Table of volume per atom and density for crystals that contain iridium

The table below gives the volume per atom and density of 9 crystals that contain iridium, calculated with PBE in the unnamed code. One column is not a result of the calculations at all: the mean atomic mass is given by the formula.

```
crystal  structure  volume per atom (Å³)  density (g/cm³)  mean atomic mass (u)
EuIr     rock salt                  24.2            11.82                 172.1
GaIr5       P4/mmm                  14.5            19.72                 171.8
GaIr5        P-3m1                  14.5            19.70                 171.8
Rh2Ir3    P6_3/mmc                  14.4            18.01                 156.5
BeIr3     P6_3/mmc                  13.4            18.12                 146.4
Ag2Ir       I4/mmm                  16.5            13.71                 136.0
MgIr2H2      P-3m1                  11.5            11.84                  82.2
Be2Ir       P6/mmm                  10.1            11.55                  70.1
Be2Ir       P4/mmm                  12.6             9.24                  70.1
```

On the whole, volume per atom and mean atomic mass move in the same direction here. Crystals with a larger volume per atom mostly show a higher mean atomic mass. The tendency does not hold everywhere. Take Ag2Ir and Rh2Ir3: Ag2Ir has the larger volume per atom, 16.5 Å³ against 14.4 Å³, but its mean atomic mass of 136.0 u is lower than the 156.5 u of Rh2Ir3. The largest volume per atom in the table belongs to EuIr, at 24.2 Å³, and the smallest to Be2Ir (P6/mmm), at 10.1 Å³. Averaged over the 3 crystals that contain beryllium, the volume per atom is 12.0 Å³, compared with 15.9 Å³ for the remaining ones.